### Elastic constant C11, elastic constant C33, elastic constant C13 and minimum direct gap of crystals of space group P6_3mc

The table lists the elastic constant C11, elastic constant C33, elastic constant C13 and minimum direct gap of 7 crystals of space group P6_3mc, calculated with rev-vdW-DF2 in VASP.

```
crystal  C11 (GPa)  C33 (GPa)  C13 (GPa)  minimum direct gap (eV)
LaTeCl          61       63.9         34                      2.3
WTeS           186       60.2         13                      1.5
ZrS2           133       36.6         10                      1.5
MoTeS          171       60.7         14                      1.4
MoTeSe         150       52.0         13                      1.2
Al2TeSe         78       33.0          9                      1.2
PtS2           174       35.7         23                      1.0
```

In most cases, the elastic constant C33 is higher where the minimum direct gap is larger. ZrS2 and MoTeS depart from this tendency. ZrS2 has the larger minimum direct gap (1.5 eV against 1.4 eV), yet its elastic constant C33 (36.6 GPa) is lower than that of MoTeS (60.7 GPa). The smallest minimum direct gap in the table is that of PtS2 (1.0 eV), and the largest minimum direct gap is that of LaTeCl (2.3 eV).